The table lists the density and volume per atom of 13 crystals that contain silicon, which we calculate with PET-OMat-S in UPET. The mean atomic mass is fixed by the formula and needs no calculation.

```
crystal              mean atomic mass (u)  density (g/cm³)  volume per atom (Å³)
Si3Sn5 (Cm)                         84.73            4.678                  30.1
VSiC2 (P3m1)                        25.76            3.863                  11.1
Co2NiSi3 (P-3m1)                    43.47            6.646                  10.9
Ti3SiC2 (P6_3/mmc)                  32.62            4.472                  12.1
PdPtSi (P4/nmm)                    109.86           11.598                  15.7
SiGe2C3 (P3m1)                      34.90            4.996                  11.6
Si3Sn2 (Cm)                         64.33            4.119                  25.9
Ge2SiN4 (spinel)                    32.77            5.664                   9.6
Ti2W2Si3Ge (Pm)                     77.54            8.402                  15.3
Zr3SiC4 (P6_3mc)                    43.73            5.083                  14.3
Cu2Au3Pd2Si3 (P2/m)                101.51           10.674                  15.8
Co3Mo3SiGe2 (P-6)                   70.89            8.886                  13.2
Cu3Pt3Si2 (Pmmm)                   104.01           12.790                  13.5
```

With 30.1 Å³, Si3Sn5 tops the table in volume per atom, and Ge2SiN4 comes last with 9.6 Å³. The volume per atom mostly increases along with the mean atomic mass: a higher mean atomic mass usually comes with a larger volume per atom. The tendency does not hold for Cu3Pt3Si2 and Si3Sn2. With a mean atomic mass of 104.01 u, Cu3Pt3Si2 exceeds Si3Sn2 (64.33 u) in this respect, but its volume per atom of 13.5 Å³ is smaller than that of Si3Sn2, which is 25.9 Å³.